Computed degree of spin polarisation near the Fermi level, net spin moment per atom, formation energy and mean nearest-neighbour distance of crystals of space group P4/mmm

The table lists the degree of spin polarisation near the Fermi level, net spin moment per atom, formation energy and mean nearest-neighbour distance of 6 crystals of space group P4/mmm, calculated with PBEsol in VASP 6.6.1.

| crystal | degree of spin polarisation (%) | net moment per atom (μB) | formation energy (eV/atom) | mean nearest-neighbour distance (Å) |
|---|---|---|---|---|
| Ba2CeMoS6 | 32.0 | 0.14 | −1.420 | 2.65 |
| TiAl4Ag2Mo | 16.2 | 0.24 | −0.026 | 2.70 |
| La2FeSiO6 | 52.4 | 0.27 | −2.815 | 1.97 |
| V2FeRu | 44.6 | 0.31 | −0.209 | 2.50 |
| Co3Ni | 72.1 | 1.36 | 0.008 | 2.44 |
| SmY | 69.3 | 3.34 | 0.035 | 3.52 |

The net spin moment per atom tends to be larger where the degree of spin polarisation near the Fermi level is higher. An exception: the degree of spin polarisation near the Fermi level of Ba2CeMoS6 is higher than that of TiAl4Ag2Mo (32.0 % against 16.2 %), but its net spin moment per atom is smaller (0.14 μB against 0.24 μB). Range of the net spin moment per atom: from 0.14 μB for Ba2CeMoS6 to 3.34 μB for SmY.